The formation energy and volume per atom tabulated here were calculated for 8 crystals of space group Cmcm. The calculations used r2SCAN and were run in VASP 6.6.1.

| crystal | formation energy (eV/atom) | volume per atom (Å³) |
|---|---|---|
| LaCoPb2 | -0.249 | 25.281 |
| Na9Sn4 | -0.250 | 27.778 |
| GaIn3Te4 | -0.372 | 32.824 |
| BaPdS2O | -1.212 | 20.302 |
| Li2SeO4 | -1.548 | 10.810 |
| Li2TeO4 | -1.570 | 11.838 |
| KTaO3 | -2.683 | 20.036 |
| Al2SiO5 | -3.151 | 9.197 |

On balance, a larger volume per atom goes with a higher formation energy in this set. An exception is GaIn3Te4 compared with LaCoPb2: although the volume per atom of GaIn3Te4 is larger (32.824 Å³ against 25.281 Å³), its formation energy is lower (-0.372 eV/atom against -0.249 eV/atom).

A mean volume per atom of 14.437 Å³ is found for the 5 crystals that contain oxygen, and one of 28.628 Å³ for those that do not. The formation energies of BaPdS2O and KTaO3, at -1.212 eV/atom and -2.683 eV/atom, are well apart, even though their volumes per atom are nearly equal at 20.302 Å³ and 20.036 Å³.